### Results for crystals of space group P-3m1: band gaps

Below: band gaps for 7 crystals of space group P-3m1, as calculated with PBE+D3 in CP2K. Geometry: relaxed with PBE prior to the calculations recorded here. The mean atomic mass was added from the formula and did not come from the calculations.

| crystal | band gap (eV) | mean atomic mass (u) |
|---|---|---|
| CaZn2As2 | 0.405 | 64.1 |
| RbAu3O2 | 1.779 | 118.1 |
| CaCd2As2 | 0.181 | 82.9 |
| La2SO2 | 2.970 | 68.4 |
| SrAl2Si2 | 0.000 | 39.6 |
| RbLi3O2 | 1.878 | 23.0 |
| RbAg3O2 | 1.270 | 73.5 |

The band gap ranged from 0.000 eV for SrAl2Si2 up to 2.970 eV for La2SO2. Comparing the band gap with the mean atomic mass gave no clear pattern for this set. Mean band gap: 1.974 eV for the 4 crystals that contain oxygen, 0.195 eV for the others.